**Band gaps for a set of crystals that contain selenium**

For 10 crystals that contain selenium, band gaps were computed with the unnamed plane-wave code at the HSE06 level and are collected below. Crystal structures were relaxed beforehand with r2SCAN. Unlike the other columns, the mean atomic mass comes from the formula alone.

```
crystal       structure  mean atomic mass (u)  band gap (eV)
Ca5MgSe6             Cm                  58.2           3.92
CaMg5Se6             Cm                  53.0           3.62
AlPSe2S2             C2                  46.7           2.74
Zn4TeSe2S          Pmm2                  72.4           1.98
Li2YSbTe3Se          Pm                  85.8           1.33
RuPSe            P2_1/c                  70.3           0.81
Sn2Pb2TeSe2S     P4/mmm                 121.2           0.00
PtGeTeSe         P4/mmm                 118.6           0.00
Nb2Se5             C2/m                  83.0           0.00
Sc2AsSe            R-3m                  61.0           0.00
```

A higher mean atomic mass mostly goes with a smaller band gap, though not in every case. This does not hold for Li2YSbTe3Se and Sc2AsSe: Li2YSbTe3Se has the higher mean atomic mass (85.8 u against 61.0 u), but its band gap is larger (1.33 eV against 0.00 eV).